### Calculated maximum gap near the Fermi level and maximum atomic spin moment of point defects in crystals that contain sulfur

This table lists 6 point defects in crystals that contain sulfur with their maximum gap near the Fermi level and maximum atomic spin moment. All values were calculated with r2SCAN in VASP. Before these calculations, the crystal structures had been relaxed with PBEsol.

| crystal | crystal structure | defect | max. gap near the Fermi level (eV) | max. spin moment of an atom (μB) |
|---|---|---|---|---|
| Li5PS4Cl2 | Amm2 | 25% Bi | 0.554 | 0.5 |
| CrAuS2 | R-3m | S vacancy, cell of 31 atoms | 0.921 | 3.0 |
| In2S3 | Cc | 25% Mg | 1.012 | 0.4 |
| Ba2TeS | R-3m | 25% As, −0.75% biaxial strain in the (0001) plane | 1.044 | 0.3 |
| Bi2SO2 | I4/mmm | Bi vacancy, cell of 24 atoms | 1.620 | 0.3 |
| Cs2HgS2 | Pbam | Al-doped, cell of 30 atoms | 1.788 | 0.1 |

As a tendency, maximum gap near the Fermi level drops as maximum atomic spin moment grows. Entries with a larger maximum atomic spin moment generally show a smaller maximum gap near the Fermi level. For the S vacancy in CrAuS2 and Li5PS4Cl2 with 25% Bi the tendency is reversed: maximum atomic spin moment 3.0 μB against 0.5 μB, maximum gap near the Fermi level 0.921 eV against 0.554 eV, so the S vacancy in CrAuS2 has the larger maximum atomic spin moment but the larger maximum gap near the Fermi level. The largest maximum gap near the Fermi level in the table belongs to Al-doped Cs2HgS2, at 1.788 eV, and the smallest to Li5PS4Cl2 with 25% Bi, at 0.554 eV.